This table gathers calculated values of the change in volume per atom and distance to the site's neighbours for 15 silicon-doped crystals that contain arsenic. All of them come from GFN1-xTB calculations run in tblite.

| crystal | crystal structure | defect | change in volume (%) | mean distance to neighbours (Å) |
|---|---|---|---|---|
| InAs | I-4m2 | Si-doped, −3% biaxial strain in the (001) plane, cell of 32 atoms | 0.0 | 2.644 |
| Ga2InAs3 | Imm2 | Si-doped, cell of 30 atoms | 0.6 | 2.493 |
| Ga5SbAs4 | R3m | Si-doped, cell of 30 atoms | -0.1 | 2.395 |
| GaAs | Pa-3 | Si-doped, cell of 64 atoms | 0.1 | 2.392 |
| Al2Ga2SbAs3 | Amm2 | Si-doped, cell of 48 atoms | 0.5 | 2.387 |
| AlGa5As6 | Pm | Si-doped, cell of 24 atoms | 0.3 | 2.379 |
| Al2GaAs3 | P3m1 | Si-doped, cell of 48 atoms | 0.5 | 2.368 |
| AlAs | wurtzite | Si-doped, cell of 48 atoms | 0.9 | 2.368 |
| Ga3AlAs4 | Pm | Si-doped, cell of 32 atoms | 0.2 | 2.365 |
| Al2Ga2InAs5 | R3m | Si-doped, cell of 30 atoms | -0.1 | 2.356 |
| AlGa2As3 | I-4m2 | Si-doped, −1.2% biaxial strain in the (001) plane, cell of 30 atoms | 0.6 | 2.347 |
| Al4Ga4As5P3 | Pm | Si-doped, cell of 32 atoms | 0.1 | 2.334 |
| Al3Ga3As4P2 | P3m1 | Si-doped, cell of 36 atoms | 0.6 | 2.327 |
| Ga2In2AsP3 | R3m | Si-doped, cell of 32 atoms | -0.3 | 2.297 |
| In2AsP | R3m | Si-doped, cell of 28 atoms | -2.2 | 2.286 |

Within this set of crystals, the distance to the site's neighbours does not depend on the change in volume per atom in any evident manner.